Computed longitudinal speed of sound, elastic constant C12 and mean nearest-neighbour distance for crystals of space group Pm-3m that contain oxygen

The table lists the calculated longitudinal speed of sound, elastic constant C12 and mean nearest-neighbour distance of 6 crystals of space group Pm-3m that contain oxygen, obtained at the CHGNet 0.3.0 level with the chgnet package. The column of mean atomic masses derived from the formulas, not from the calculations.

```
crystal,mean atomic mass (u),longitudinal speed of sound (km/s),C12 (GPa),mean nearest-neighbour distance (Å)
Ba3PbO,127.0,2.7,23.61,3.01
Sr3PbO,97.2,3.6,38.10,2.83
Ca3PbO,68.7,4.3,51.99,2.65
Mg3ZnO4,25.3,7.3,93.82,2.14
Mg3CuO4,25.1,7.3,111.25,2.12
Mg3NiO4,24.5,7.3,97.79,2.12
```

Where the mean nearest-neighbour distance was larger, the elastic constant C12 was usually lower. Along the series Ca3PbO 51.99 GPa, Sr3PbO 38.10 GPa, Ba3PbO 23.61 GPa, in which one element moved down a group of the periodic table, the elastic constant C12 fell at every step. The mean elastic constant C12 was 37.90 GPa for the 3 crystals that contain lead and 100.95 GPa for the remainder.